In the following table, 18 crystals of space group Imm2 that contain oxygen are compared by their volume per atom, formation energy, density and Young's modulus, each value calculated with SevenNet-l3i5 in SevenNet.

| crystal | volume per atom (Å³) | formation energy (eV/atom) | density (g/cm³) | Young's modulus (GPa) |
|---|---|---|---|---|
| Al4AgAu3O8 | 11.53 | -1.915 | 8.413 | 168.2 |
| Hf2SiSnO8 | 11.48 | -2.719 | 7.613 | 242.1 |
| KRu2BiO6 | 12.54 | -1.068 | 7.234 | 58.5 |
| Hf2Si4SnPbO16 | 10.43 | -2.347 | 6.977 | 277.8 |
| SiGeSnPbO8 | 11.08 | -1.536 | 6.924 | 228.5 |
| HfGa2Cu2SnO8 | 11.95 | -1.604 | 6.868 | 75.4 |
| Al4Ag3AuO8 | 11.46 | -1.950 | 6.849 | 151.6 |
| BaSrCuO3 | 16.32 | -2.000 | 5.705 | 116.3 |
| Zn3Sn2O5 | 15.03 | -1.178 | 5.673 | 26.2 |
| Zn2CuO3 | 12.23 | -1.033 | 5.484 | 61.0 |
| YGaCu2O4 | 13.46 | -1.785 | 5.393 | 111.2 |
| TiSiGeSnO8 | 10.21 | -2.146 | 5.358 | 293.0 |
| SrCaNb2O6 | 13.19 | -2.736 | 5.154 | 142.6 |
| Si3SnO8 | 9.12 | -2.248 | 5.022 | 350.4 |
| SrCaZr2O6 | 13.96 | -3.229 | 4.830 | 186.1 |
| Mg2Zn2SiGeO8 | 10.25 | -2.117 | 4.722 | 205.4 |
| MgSc2ZnAl2O8 | 11.00 | -2.901 | 3.900 | 200.8 |
| LiNbSO | 16.09 | -1.597 | 3.815 | 52.0 |

- Where the volume per atom is larger, the Young's modulus is mostly lower.
- An exception to the tendency is found in SrCaZr2O6 and HfGa2Cu2SnO8, where the volume per atom is larger for SrCaZr2O6 (13.96 Å³ versus 11.95 Å³) while the Young's modulus of SrCaZr2O6 is higher (186.1 GPa versus 75.4 GPa).
- Of all the entries, Si3SnO8 reaches the highest Young's modulus and Zn3Sn2O5 the lowest Young's modulus, at 350.4 GPa and 26.2 GPa respectively.
- Averaged over the 6 crystals that contain silicon, the Young's modulus is 266.2 GPa. For the remaining crystals the mean is 112.5 GPa.